Elastic constant C13 and elastic constant C11 across crystals that contain barium

This covers 18 crystals that contain barium. For each one the table gives elastic constant C13 and elastic constant C11, calculated with PBEsol in the unnamed code.

| crystal | C13 (GPa) | C11 (GPa) |
|---|---|---|
| BaGe2PbO6 (P4/mmm) | 115.25 | 273.67 |
| Ba3Zr2HfO9 (P-3m1) | 106.75 | 293.98 |
| Ba2CaTi3O9 (P-3m1) | 104.56 | 339.30 |
| Ba3ZrPb2O9 (P-3m1) | 89.10 | 231.35 |
| Ba2ZrSnO6 (P4/mmm) | 85.68 | 301.38 |
| Ba2SrRuO6 (R-3) | 84.11 | 140.35 |
| Ba2VInO6 (P4/mmm) | 82.62 | 260.13 |
| Ba2TaInO6 (P4/mmm) | 82.38 | 311.79 |
| Ba3Ta2O8 (R-3m) | 64.37 | 96.62 |
| Ba2TaSbO6 (P4/mmm) | 64.31 | 283.19 |
| BaAl2AuGe (I4mm) | 51.57 | 110.57 |
| BaHfZn2 (P4/mmm) | 47.64 | 74.16 |
| BaZn3Ga (I4mm) | 44.21 | 102.55 |
| BaMgAgGe2 (I-4m2) | 38.01 | 105.81 |
| BaAgAs (P6_3/mmc) | 28.91 | 116.95 |
| BaSr2CaSb2O (I4mm) | 22.32 | 82.92 |
| Ba2FeHgS4 (P4/mmm) | 17.29 | 86.46 |
| BaAs (P-6m2) | 15.19 | 67.33 |

There is a rough trend. A higher elastic constant C13 mostly comes with a higher elastic constant C11. It doesn't hold for every pair. BaGe2PbO6 has an elastic constant C13 of 115.25 GPa and Ba2TaInO6 one of 82.38 GPa. Still, the elastic constant C11 of BaGe2PbO6 (273.67 GPa) is lower than that of Ba2TaInO6 (311.79 GPa).